We calculated outward shift of the neighbours, maximum shift of a host atom and maximum gap near the Fermi level for 9 point defects in crystals that contain germanium with PBEsol, using VASP 6.6.1, and put the results in the table below.

```
crystal     crystal structure                                             defect  mean outward shift of neighbours (Å)  max. shift of a host atom (Å)  max. gap near the Fermi level (eV)
Mg4SiGeO8                P3m1          O vacancy (site 4 of 4), cell of 27 atoms                                 −0.26                           0.27                                 2.8
Si2GeSnC4                  Pm                Ge-on-Sn antisite, cell of 32 atoms                                 −0.13                           0.13                                 1.0
Zn2SiGeN4                  Pc                Si-on-Ge antisite, cell of 32 atoms                                 −0.09                           0.10                                 2.8
Si3GeO8                  Pmmm          O vacancy (site 2 of 4), cell of 35 atoms                                 −0.03                           0.07                                 2.8
SiGe3Sn2N8                 Cm          N vacancy (site 6 of 6), cell of 27 atoms                                  0.05                           0.24                                 1.1
MgGeO3                   Cmcm                       Mg vacancy, cell of 29 atoms                                  0.06                           0.18                                 2.6
Si3GeSn2N8                 Pm  Ge-on-Si antisite (site 2 of 3), cell of 28 atoms                                  0.08                           0.10                                 1.8
SiGe2SnO8                Cmm2  Sn-on-Ge antisite (site 2 of 2), cell of 24 atoms                                  0.10                           0.13                                 2.0
Si5GeN8                   I-4         Si vacancy (site 2 of 2), cell of 27 atoms                                  0.18                           0.23                                 2.5
```

Sorting by maximum gap near the Fermi level doesn't put maximum shift of a host atom in any recognisable order here. Of all the crystals listed, the O vacancy in Mg4SiGeO8 comes out with the largest maximum shift of a host atom, 0.27 Å, while the O vacancy in Si3GeO8 has the smallest, 0.07 Å.